**Point defects in crystals that contain nickel: maximum atomic spin moment, change in volume per atom, density of states near the Fermi level and distance to the site's neighbours**

The following table gives maximum atomic spin moment, change in volume per atom, density of states near the Fermi level and distance to the site's neighbours for 16 point defects in crystals that contain nickel, as calculated by VASP at the PBEsol level.

| crystal | crystal structure | defect | max. spin moment of an atom (μB) | change in volume (%) | DOS within 0.4 eV of the Fermi level (states/eV per atom) | mean distance to neighbours (Å) |
|---|---|---|---|---|---|---|
| BaNiS2 | P4/nmm | 12.5% Fe | 1.9 | 0.2 | 0.53 | 2.266 |
| NiRu2 | P-3m1 | 25% Co | 1.5 | -3.8 | 1.35 | 2.545 |
| YNi5 | P6/mmm | Hf-doped, cell of 36 atoms | 0.3 | -1.0 | 1.19 | 2.935 |
| FeNiPt | P3m1 | 25% Cu | 2.7 | -3.1 | 0.97 | 2.610 |
| GdMgNi4 | F-43m | Cu-doped, cell of 24 atoms | 6.8 | 0.5 | 0.81 | 2.462 |
| Ni7Ag | Fm-3m | 3.57% Co | 1.8 | 0.0 | 1.53 | 2.502 |
| Fe2Co3Ni3 | P4mm | 8.33% Pt | 2.7 | 1.7 | 0.91 | 2.530 |
| Ni2Pt | P-3m1 | 5.56% Ag, −3% biaxial strain in the (0001) plane | 0.7 | 1.4 | 1.40 | 2.603 |
| Co2NiAg | P3m1 | 12.5% Cu | 1.7 | 0.5 | 1.05 | 2.522 |
| Ni | fcc | 6.25% W | 0.4 | 2.7 | 1.57 | 2.482 |
| Fe5Co2NiPt2 | P4/mmm | 20% Ag | 2.8 | 4.1 | 0.81 | 2.759 |
| Fe2CoNi | Pmm2 | Pt-doped, cell of 24 atoms | 2.6 | 2.3 | 1.09 | 2.549 |
| Fe5Ni3 | C222 | 20% Zn, +2% biaxial strain in the (001) plane | 2.6 | 1.7 | 0.96 | 2.527 |
| Ni2B | I4/mcm | 25% Co | 0.5 | -0.5 | 0.78 | 2.437 |
| Al4CoNi3 | P4/mmm | 16.7% Pt, +1.5% biaxial strain in the (001) plane | 0.1 | 2.3 | 0.55 | 2.698 |
| Ni4CuAuSn2 | R-3m | 25% Fe | 2.1 | 1.0 | 0.73 | 2.759 |

There is no evident relation between density of states near the Fermi level and maximum atomic spin moment among these crystals. The largest value of maximum atomic spin moment belongs to Cu-doped GdMgNi4 (6.8 μB), the smallest to Al4CoNi3 with 16.7% Pt (0.1 μB).